Summary of calculated band gap, effective hole mass and volume per atom in crystals of two elements

Here we summarize HSE06 calculations in VASP 6.6.1 of the band gap, effective hole mass and volume per atom for 8 crystals of two elements. Note that the mean atomic mass comes from the formula alone, not from the calculations.

| crystal | structure | mean atomic mass (u) | band gap (eV) | hole mass (mₑ) | volume per atom (Å³) |
|---|---|---|---|---|---|
| ZnSe | zinc blende | 72.18 | 2.37 | 0.3 | 23.1 |
| GeC | zinc blende | 42.32 | 2.41 | 0.3 | 11.9 |
| In3Os | P4_2/mnm | 133.67 | 0.82 | 0.5 | 22.6 |
| SiC | zinc blende | 20.05 | 2.25 | 0.5 | 10.3 |
| Cu3P | ReO3 type | 55.40 | 1.45 | 0.7 | 21.3 |
| GeSe2 | P3_121 | 76.86 | 2.16 | 0.8 | 27.5 |
| SrO | rock salt | 51.81 | 4.77 | 0.8 | 17.2 |
| GeO2 | P4_12_12 | 34.88 | 5.52 | 2.8 | 15.6 |

The volume per atom spans from 10.3 Å³ for SiC to 27.5 Å³ for GeSe2. On the whole, a higher mean atomic mass goes with a larger volume per atom, but not in every case. The trend does not hold for GeC and GeO2. With 42.32 u against 34.88 u, GeC has the higher mean atomic mass, and still its volume per atom, at 11.9 Å³, is smaller than that of GeO2, at 15.6 Å³.